## Densities of states near the Fermi level for a set of crystals of two elements

Calculations with PW91, carried out in GPAW 26.7.0, yielded the densities of states near the Fermi level of the 15 crystals of two elements shown in the table. The structures used had been relaxed beforehand with r2SCAN. The column of mean atomic mass is taken from the formulae and does not depend on the calculations.

| crystal | structure | mean atomic mass (u) | DOS within 0.2 eV of the Fermi level (states/eV per atom) |
|---|---|---|---|
| Si9C | Cm | 26 | 0.03 |
| GeS | NiAs type | 52 | 0.13 |
| Al3Pt2 | P-3m1 | 94 | 0.17 |
| NbN | NiAs type | 53 | 0.20 |
| MoGe2 | I4/mmm | 80 | 0.23 |
| PtSi | Pnma | 112 | 0.23 |
| HfN | NiAs type | 96 | 0.26 |
| ZrN | NiAs type | 53 | 0.28 |
| MoN | P6_3/mmc | 55 | 0.40 |
| RuSb4 | P2_1/c | 118 | 0.43 |
| Nb2S5 | I4/mmm | 49 | 0.46 |
| Nb2Se5 | I4/mmm | 83 | 0.55 |
| Ta2S5 | Cmmm | 75 | 0.56 |
| CaAg | Cmcm | 74 | 0.59 |
| MoN | rock salt | 55 | 0.87 |

In the present data, the mean atomic mass and the density of states near the Fermi level are not related in any evident way. The density of states near the Fermi level ranges from 0.03 states/eV per atom for Si9C to 0.87 states/eV per atom for MoN (rock salt).